**Computed maximum zone-centre phonon frequency without LO shift and transverse speed of sound of crystals of space group Cm that contain arsenic**

Below are 13 crystals of space group Cm that contain arsenic. Their maximum zone-centre phonon frequency without LO shift and transverse speed of sound come from PET-OMat-S calculations carried out in UPET.

```json
[
  {"crystal": "Nb2AsP", "max. phonon at Γ, no LO shift (cm⁻¹)": 383.75, "transverse speed of sound (km/s)": 3.7},
  {"crystal": "Ga3InAsN3", "max. phonon at Γ, no LO shift (cm⁻¹)": 566.76, "transverse speed of sound (km/s)": 2.9},
  {"crystal": "Al3Ga2Sb2As3", "max. phonon at Γ, no LO shift (cm⁻¹)": 340.53, "transverse speed of sound (km/s)": 2.8},
  {"crystal": "AlGa2SbAs2", "max. phonon at Γ, no LO shift (cm⁻¹)": 338.18, "transverse speed of sound (km/s)": 2.7},
  {"crystal": "Al2In4As3P3", "max. phonon at Γ, no LO shift (cm⁻¹)": 371.37, "transverse speed of sound (km/s)": 2.7},
  {"crystal": "HfCrAs4", "max. phonon at Γ, no LO shift (cm⁻¹)": 283.90, "transverse speed of sound (km/s)": 2.7},
  {"crystal": "Ga5Sb4As", "max. phonon at Γ, no LO shift (cm⁻¹)": 231.49, "transverse speed of sound (km/s)": 2.4},
  {"crystal": "Al3Ga3Bi2SbAs3", "max. phonon at Γ, no LO shift (cm⁻¹)": 300.09, "transverse speed of sound (km/s)": 2.3},
  {"crystal": "GaIn2SbAs2", "max. phonon at Γ, no LO shift (cm⁻¹)": 229.16, "transverse speed of sound (km/s)": 2.2},
  {"crystal": "In3SbAsP", "max. phonon at Γ, no LO shift (cm⁻¹)": 282.16, "transverse speed of sound (km/s)": 2.2},
  {"crystal": "In4SbAs2P", "max. phonon at Γ, no LO shift (cm⁻¹)": 283.40, "transverse speed of sound (km/s)": 2.1},
  {"crystal": "In6SbAs5", "max. phonon at Γ, no LO shift (cm⁻¹)": 207.50, "transverse speed of sound (km/s)": 2.1},
  {"crystal": "AlIn2BiAs2", "max. phonon at Γ, no LO shift (cm⁻¹)": 322.77, "transverse speed of sound (km/s)": 2.0}
]
```

The transverse speed of sound ranges from 2.0 km/s for AlIn2BiAs2 to 3.7 km/s for Nb2AsP. Comparing any two crystals, the one with the higher maximum zone-centre phonon frequency without LO shift usually has the higher transverse speed of sound too. AlIn2BiAs2 and Ga5Sb4As go against this tendency: AlIn2BiAs2 has the higher maximum zone-centre phonon frequency without LO shift (322.77 cm⁻¹ against 231.49 cm⁻¹), yet its transverse speed of sound, 2.0 km/s, is lower than that of Ga5Sb4As, 2.4 km/s. Of the crystals listed, 7 contain indium. Their mean transverse speed of sound is 2.3 km/s, compared with 2.8 km/s for the others.